# Calculated outward shift of the neighbours and maximum shift of a host atom for point defects in crystals that contain germanium

For 15 point defects in crystals that contain germanium, the table gives the outward shift of the neighbours and maximum shift of a host atom as calculated with PET-OMat-S in UPET.

| crystal | crystal structure | defect | mean outward shift of neighbours (Å) | max. shift of a host atom (Å) |
|---|---|---|---|---|
| Be2SiGeAs4 | I-4 | Ge-on-Be antisite (site 1 of 2), cell of 32 atoms | 0.203 | 0.20 |
| ZrSi3GeSnN8 | R3m | Ge-on-Si antisite, cell of 28 atoms | 0.070 | 0.08 |
| Ni2Pt2Si3Ge | Pm | Si vacancy (next to 4 Ni, 2 Pt and 2 Si), cell of 31 atoms | 0.047 | 0.15 |
| Si5Ge2C3 | Cm | Si vacancy (site 5 of 5), cell of 29 atoms | 0.044 | 1.81 |
| RhGe | Pnma | Rh-on-Ge antisite, cell of 32 atoms | 0.032 | 0.20 |
| W2MoSi4Ge2 | Fmm2 | Ge-on-Si antisite (next to 4 Ge, 1 Mo, 1 Si and 4 W), cell of 27 atoms | 0.020 | 0.03 |
| Hf2TiGeO8 | Cm | O vacancy (site 1 of 8), cell of 35 atoms | 0.017 | 0.11 |
| WGe2 | I4/mmm | W vacancy, cell of 26 atoms | −0.004 | 0.02 |
| Si9Ge2C | P3m1 | Si-on-Ge antisite (site 2 of 2), cell of 48 atoms | −0.034 | 0.04 |
| Si2GeN4 | Cc | N vacancy (site 4 of 4), cell of 27 atoms | −0.037 | 0.22 |
| Si3Ge5 | Cm | Si-on-Ge antisite (site 4 of 10), cell of 32 atoms | −0.039 | 0.04 |
| Si9Ge | I-4 | Si-on-Ge antisite, cell of 40 atoms | −0.040 | 0.04 |
| Ge2SiN4 | Pm | N vacancy (site 2 of 8), cell of 41 atoms | −0.082 | 0.17 |
| Si11Ge | Cm | Si vacancy (site 1 of 11), cell of 35 atoms | −0.153 | 0.17 |
| Si2Ge | I-4m2 | Si vacancy (next to 4 Si), cell of 29 atoms | −0.306 | 0.32 |

No clear trend connects outward shift of the neighbours with maximum shift of a host atom in this table. The Si vacancy in Si5Ge2C3 tops the table in maximum shift of a host atom with 1.81 Å, while the W vacancy in WGe2 is at the bottom with 0.02 Å.